Each of the 9 crystals that contain oxygen in the table has its elastic constant C44 and formation energy from a calculation with LDA, run in the unnamed code.

| crystal | structure | C44 (GPa) | formation energy (eV/atom) |
|---|---|---|---|
| CsRb2TaO8 | I-42m | 7.9 | -1.7166 |
| Cs2RbTaO8 | I-42m | 10.0 | -1.7194 |
| La2MnRuO6 | Fm-3m | 20.8 | -2.6265 |
| NbAlSiGeO8 | I-4m2 | 51.7 | -2.7187 |
| LaNbSi2O8 | I-4m2 | 59.4 | -3.1431 |
| YNbSiGeO8 | I-4m2 | 89.6 | -2.9709 |
| YScAl2O6 | R3 | 91.2 | -3.5483 |
| ScNbSiGeO8 | I-4m2 | 99.1 | -2.9526 |
| MgSiO3 | R-3 | 111.0 | -3.1291 |

Crystals with a higher formation energy mostly have a lower elastic constant C44. ScNbSiGeO8 and LaNbSi2O8 go against the tendency. With -2.9526 eV/atom against -3.1431 eV/atom, the formation energy of ScNbSiGeO8 is higher, while its elastic constant C44, 99.1 GPa, is higher than that of LaNbSi2O8, 59.4 GPa. The trend also fails for MgSiO3 relative to YScAl2O6. Although its formation energy is higher (-3.1291 eV/atom versus -3.5483 eV/atom), MgSiO3 has an elastic constant C44 of 111.0 GPa, which is higher than the 91.2 GPa of YScAl2O6. For the elastic constant C44, the mean is 82.2 GPa over the 5 crystals that contain silicon and 32.5 GPa over all others. Of all entries, MgSiO3 shows the highest elastic constant C44 and CsRb2TaO8 the lowest elastic constant C44. With almost equal formation energies (-3.1431 eV/atom and -3.1291 eV/atom), LaNbSi2O8 and MgSiO3 still differ clearly in elastic constant C44, at 59.4 GPa and 111.0 GPa.